## Computed bulk modulus, Young's modulus, elastic constant C11 and elastic constant C44 of crystals of two elements

Listed here are 9 crystals of two elements with their bulk modulus, Young's modulus, elastic constant C11 and elastic constant C44. These are calculated values, obtained with HSE06 in the unnamed plane-wave code, not measurements.

| crystal | bulk modulus (GPa) | Young's modulus (GPa) | C11 (GPa) | C44 (GPa) |
|---|---|---|---|---|
| TaN (rock salt) | 367.46 | 353.0 | 796.40 | 65 |
| CoSi2 (fluorite) | 202.84 | 192.1 | 268.19 | 92 |
| NbMo (CsCl type) | 234.69 | 175.1 | 408.36 | 38 |
| TaAs (rock salt) | 174.45 | 163.9 | 421.26 | 22 |
| YS (rock salt) | 101.29 | 115.6 | 244.02 | 22 |
| PtSb (NiAs type) | 141.49 | 83.9 | 180.55 | 23 |
| CoGe2 (fluorite) | 142.43 | 80.5 | 187.85 | 25 |
| PdSn2 (fluorite) | 90.63 | 66.3 | 123.98 | 23 |
| BaS (rock salt) | 44.15 | 65.0 | 95.59 | 20 |

Broadly, the bulk modulus follows the Young's modulus: a higher Young's modulus mostly goes with a higher bulk modulus. Compare YS with CoGe2: the Young's modulus of YS is higher (115.6 GPa against 80.5 GPa), while its bulk modulus is lower (101.29 GPa against 142.43 GPa). This runs against the tendency. Of the crystals listed, TaN has the highest bulk modulus, at 367.46 GPa, and BaS has the lowest bulk modulus, at 44.15 GPa.